Maximum shift of a host atom, outward shift of the neighbours and defect formation energy of selected germanium vacancies

For 7 germanium vacancies, the maximum shift of a host atom, outward shift of the neighbours and defect formation energy given below were computed with SevenNet at the SevenNet-0 level.

| crystal | crystal structure | defect | max. shift of a host atom (Å) | mean outward shift of neighbours (Å) | defect formation energy (eV) |
|---|---|---|---|---|---|
| Ge9Sn | R3m | Ge vacancy (site 7 of 9), cell of 29 atoms | 0.413 | -0.30 | 1.14 |
| Si9Ge5 | C2 | Ge vacancy (site 2 of 3), cell of 27 atoms | 0.332 | -0.30 | 2.41 |
| SiGe2Sn | R3m | Ge vacancy (next to 1 Si and 3 Sn), cell of 27 atoms | 0.462 | -0.41 | 0.53 |
| Mg2SiGeO6 | R3 | Ge vacancy, cell of 39 atoms | 0.270 | 0.17 | 10.00 |
| Si3Ge3N8 | C2 | Ge vacancy (site 1 of 2), cell of 27 atoms | 0.060 | 0.01 | 8.25 |
| Ge3N4 | P31c | Ge vacancy (site 2 of 2), cell of 27 atoms | 0.265 | -0.03 | 8.32 |
| Ge | I4_1/amd | Ge vacancy, +1% biaxial strain in the (001) plane, cell of 31 atoms | 0.341 | -0.34 | 0.97 |

The outward shift of the neighbours ranges from -0.41 Å for the Ge vacancy in SiGe2Sn to 0.17 Å for the Ge vacancy in Mg2SiGeO6. With some exceptions, the crystals with a higher defect formation energy also show a larger outward shift of the neighbours. One departure from the trend concerns the Ge vacancy in Ge3N4 and the Ge vacancy in Si3Ge3N8: the defect formation energy of the Ge vacancy in Ge3N4 is higher (8.32 eV versus 8.25 eV), yet its outward shift of the neighbours (-0.03 Å) is smaller than that of the Ge vacancy in Si3Ge3N8 (0.01 Å).

Defect energies are reported for neutral defects, with atoms exchanged against the pure elements.